Calculated Fermi velocity, lattice parameter a and elastic constant C44 of crystals with the Heusler structure

The table below lists the Fermi velocity, lattice parameter a and elastic constant C44 of 6 crystals with the Heusler structure, calculated with r2SCAN+rVV10 in VASP. Mean atomic masses are included for reference. They follow from the formula and are not outputs of the calculations.

```
crystal  mean atomic mass (u)  mean Fermi velocity (×10⁵ m/s)  a (Å)  C44 (GPa)
Al2AuPd                    89                            13.2  6.202         76
Lu2MgAl                   100                             4.9  7.149         75
Lu2MgGa                   111                             4.5  7.089         64
Lu2MgIn                   122                             4.2  7.311         66
TiAlRu2                    69                             3.4  6.046        102
AlRu2W                    103                             2.5  6.085        132
```

The elastic constant C44 ranges from 64 GPa for Lu2MgGa to 132 GPa for AlRu2W. Crystals with a larger lattice parameter a tend to have a lower elastic constant C44, although the relation is not strict. The tendency does not hold for Lu2MgAl and Lu2MgGa: with 7.149 Å the lattice parameter a of Lu2MgAl is larger than the 7.089 Å of Lu2MgGa, while the elastic constant C44 of Lu2MgAl, 75 GPa, is higher than that of Lu2MgGa, 64 GPa. The sequence Lu2MgAl 75 GPa, Lu2MgGa 64 GPa, Lu2MgIn 66 GPa replaces one element by the next heavier member of its group. The elastic constant C44 neither rises nor falls consistently along it.